For 10 films with (11-20) faces I calculated the band gap, ionisation energy and electron affinity with RPBE, using GPAW. The results are in the table. I did not relax the structures with the method used for these numbers. They were relaxed with PBEsol first.

```
crystal	crystal structure	film	band gap (eV)	ionisation energy (eV)	electron affinity (eV)
Ca2IN(11-20)	R-3m	5.6 Å	0.6	3.0	2.39
TiSiC2(11-20)	P3m1	6.5 Å	0.9	4.1	3.25
Cu2AsBr(11-20)	P3m1	5.3 Å	0.4	4.2	3.82
B2SbAs(11-20)	R3m	7.1 Å	0.4	4.7	4.29
ZnCdTe2(11-20)	R3m	4.4 Å	2.5	5.2	2.73
MgCd2O3(11-20)	P3m1	5.1 Å	1.3	5.3	4.08
Hg2SeS(11-20)	P3m1	4.3 Å	1.7	5.3	3.64
GaAlN2(11-20)	P3m1	7.9 Å	2.3	5.6	3.30
Zn4TeS3(11-20)	P3m1	3.9 Å	3.3	5.8	2.51
LiTaO3(11-20)	R3c	7.7 Å	3.0	6.9	3.87
```

On the whole, the band gap is larger where the ionisation energy is higher. One pair that does not fit is B2SbAs(11-20) (ionisation energy 4.7 eV, band gap 0.4 eV) and TiSiC2(11-20) (ionisation energy 4.1 eV, band gap 0.9 eV). The ionisation energy of B2SbAs(11-20) is higher, and still its band gap is smaller. The ionisation energy is almost equal for ZnCdTe2(11-20) and MgCd2O3(11-20), 5.2 eV against 5.3 eV, yet the band gap differs clearly, 2.5 eV against 1.3 eV. LiTaO3(11-20) has the highest ionisation energy in the table, 6.9 eV, and Ca2IN(11-20) has the lowest ionisation energy, 3.0 eV.